Calculations with HSE06, performed in VASP, provide the band gap, electron affinity and ionisation energy of the 11 films that contain scandium gathered in the following table. The structures used here had previously been relaxed with LDA.

\begin{tabular}{lrrrrr}
\hline
crystal & crystal structure & film & band gap (eV) & electron affinity (eV) & ionisation energy (eV) \\
\hline
YScAlN3(11-20) & P3m1 & 9.5 Å & 1.984 & 1.717 & 3.70 \\
ScInN2(110) & P4/mmm & 4.5 Å & 0.820 & 3.249 & 4.07 \\
Sc2AlN3(001) & Cmcm & 8.7 Å & 1.804 & 2.329 & 4.13 \\
ScAlN2(110) & P4/mmm & 6.4 Å & 2.377 & 1.785 & 4.16 \\
Sc2InN3(11-20) & P3m1 & 3.4 Å & 2.349 & 2.248 & 4.60 \\
Sc2GeTe2Se2(100) & Imm2 & 8.3 Å & 0.932 & 3.681 & 4.61 \\
ScInCu2O4(010) & C2/m & 4.8 Å & 1.815 & 3.098 & 4.91 \\
ScIn3Te4(100) & I-42m & 12.4 Å & 0.727 & 4.462 & 5.19 \\
ScIn3Te2Se2(100) & – & 8 Å, Se at the surface & 1.217 & 4.508 & 5.73 \\
ScIn3Te2S2(100) & – & 8 Å, S at the surface & 1.286 & 4.610 & 5.90 \\
Cs2NaScF6(110) & Fm-3m & 12.1 Å & 7.792 & 1.447 & 9.24 \\
\hline
\end{tabular}

Of all entries, ScIn3Te2S2(100) shows the largest electron affinity and Cs2NaScF6(110) the smallest. A larger electron affinity generally goes along with a smaller band gap in this set.

Not every pair follows this pattern. Although ScIn3Te2S2(100) has a larger electron affinity than ScInN2(110), 4.610 eV versus 3.249 eV, its band gap of 1.286 eV is larger than that of ScInN2(110), which is 0.820 eV. Averaged over the 4 crystals that contain tellurium, the electron affinity is 4.315 eV, while the remaining crystals average 2.268 eV.